Calculated formation energy and density of states near the Fermi level are tabulated for 11 crystals that contain hafnium. Calculations were done with PBEsol in Quantum ESPRESSO. The mean atomic mass is not a calculated result. It follows from the formula.

| crystal | formation energy (eV/atom) | DOS within 0.2 eV of the Fermi level (states/eV per atom) | mean atomic mass (u) |
|---|---|---|---|
| Zr4HfN5 (Immm) | -1.9706 | 0.302 | 61 |
| HfMo4CN4 (Imm2) | -0.6017 | 0.511 | 63 |
| Zr2Hf2NbN5 (R-3m) | -1.8220 | 0.310 | 70 |
| Hf2Mo3N5 (I4/mmm) | -0.9914 | 0.463 | 71 |
| HfV2WSi4 (Pm) | -0.4182 | 0.775 | 72 |
| HfTaNb2N4 (P4/mmm) | -1.3628 | 0.429 | 75 |
| HfMoN2 (Pmm2) | -1.2173 | 0.086 | 76 |
| Zr2Hf3CN4 (R3m) | -1.7972 | 0.306 | 79 |
| HfTi5Sn4 (P4/m) | -0.3283 | 0.895 | 89 |
| HfN (WC type) | -1.5482 | 0.751 | 96 |
| Hf2Ta3N5 (R-3m) | -1.4434 | 0.399 | 97 |

A higher formation energy mostly goes with a higher density of states near the Fermi level here. Against this trend, the density of states near the Fermi level of HfMoN2 (0.086 states/eV per atom) is lower than that of Zr2Hf2NbN5 (0.310 states/eV per atom), even though the formation energy of HfMoN2 (-1.2173 eV/atom) is higher than that of Zr2Hf2NbN5 (-1.8220 eV/atom). HfTi5Sn4 has the highest formation energy in the table, at -0.3283 eV/atom. Zr4HfN5 has the lowest, at -1.9706 eV/atom. A mean formation energy of -1.8633 eV/atom is found for the 3 crystals that contain zirconium, against -0.9889 eV/atom for the rest.